Crystals of four elements compared by band gaps

For 15 crystals of four elements we tabulate the band gaps. These are computed results, obtained with TPSS using VASP. The geometries used here come from an earlier relaxation with r2SCAN. Bear in mind that the mean atomic mass is a property of the formula alone and not an output of the calculations.

| crystal | mean atomic mass (u) | band gap (eV) |
|---|---|---|
| MgCdPb2As4 (I-4) | 106.4 | 0.0 |
| TiSnPb2O6 (Pmm2) | 67.7 | 2.3 |
| TiPbBi2O6 (Pmm2) | 76.9 | 1.6 |
| Ba2LuTaO6 (P4/mmm) | 72.7 | 0.4 |
| ZrHfTi2N4 (P4/mmm) | 52.7 | 0.0 |
| Al4Ni2PtIr (Pmm2) | 76.6 | 0.0 |
| Ba3Zr2SnO9 (Cmmm) | 57.1 | 3.8 |
| Mg3Be2CdTe6 (Cm) | 80.7 | 2.4 |
| Al4GeSb2Se (I-42m) | 62.9 | 0.9 |
| ZrMoSiGe (Pmmm) | 72.0 | 0.0 |
| La2TiPbO6 (P4/mmm) | 62.9 | 0.0 |
| Na3Y3Se5S (Cm) | 63.6 | 2.0 |
| TaNb2PO10 (Pm) | 39.8 | 1.5 |
| AlGa2InSb4 (Pmm2) | 96.0 | 0.3 |
| TiCo6Si2Ge4 (P-6m2) | 57.6 | 0.0 |

Knowing the band gap of a crystal here tells us little about its mean atomic mass.